**A table of densities of states near the Fermi level for crystals of space group R-3m that contain carbon**

Using PBEsol in VASP, we calculated the densities of states near the Fermi level of 18 crystals of space group R-3m that contain carbon, and the results are listed below. Before these calculations, the crystal structures were relaxed with PBE. The mean atomic mass is not a calculated result. It follows directly from the formula.

```
crystal     mean atomic mass (u)  DOS within 0.2 eV of the Fermi level (states/eV per atom)
ScVC2                         30                                                       0.22
Ti4C3N                        30                                                       0.21
Ti2CN                         30                                                       0.34
TiVC2                         31                                                       0.42
Ti2CO                         31                                                       0.44
ZrVC2                         42                                                       0.46
NbVC2                         42                                                       0.45
Sc2SeC                        45                                                       0.09
Zr2CO                         53                                                       0.30
Nb2CN                         53                                                       0.31
TaNb4C5                       61                                                       0.38
TiTaC2                        63                                                       0.30
TaVC2                         64                                                       0.42
ZrHfC2                        73                                                       0.15
ZrTaC2                        74                                                       0.26
HfTa2Nb2C5                    79                                                       0.28
HfTaC2                        96                                                       0.24
Hf2CO                         96                                                       0.26
```

For these crystals, density of states near the Fermi level and mean atomic mass do not follow each other in any clear way. The 5 crystals that contain vanadium have a mean density of states near the Fermi level of 0.39 states/eV per atom. The rest average 0.27 states/eV per atom. The highest density of states near the Fermi level in the table belongs to ZrVC2 (0.46 states/eV per atom). The lowest density of states near the Fermi level belongs to Sc2SeC (0.09 states/eV per atom).